**Crystals of four elements: band gaps**

Here we look at 8 crystals of four elements. Their band gaps were calculated with MS2 in GPAW and are given in the table. The geometries were not relaxed in this step, but earlier with PBE. Unlike the other columns, the mean atomic mass is not calculated here but taken from the formula.

| crystal | structure | mean atomic mass (u) | band gap (eV) |
|---|---|---|---|
| Ba2CaTeO6 | I4/m | 53.8 | 3.539 |
| Na4VSbAs4 | I222 | 56.4 | 1.274 |
| Ba2CaWO6 | I4/m | 59.5 | 3.079 |
| GaCuAsCl | I2_12_12_1 | 60.9 | 0.355 |
| Ga2SbAsP2 | Imm2 | 66.3 | 0.000 |
| AlIn3SbP3 | Pmm2 | 73.3 | 0.793 |
| GeSnSeS | P4/mmm | 75.6 | 0.000 |
| AlGaBiP | P1 | 84.2 | 0.000 |

Among the crystals that contain gallium, 3 in all, the mean band gap is 0.118 eV, while the remaining crystals average 1.737 eV. On the whole, the mean atomic mass goes down as the band gap goes up: where the band gap is larger, the mean atomic mass tends to be lower. The tendency does not hold everywhere. Compare Ba2CaWO6 and Na4VSbAs4: the band gap is 3.079 eV for Ba2CaWO6 and 1.274 eV for Na4VSbAs4, while the mean atomic mass is 59.5 u for Ba2CaWO6 and 56.4 u for Na4VSbAs4, so the mean atomic mass of Ba2CaWO6 is higher.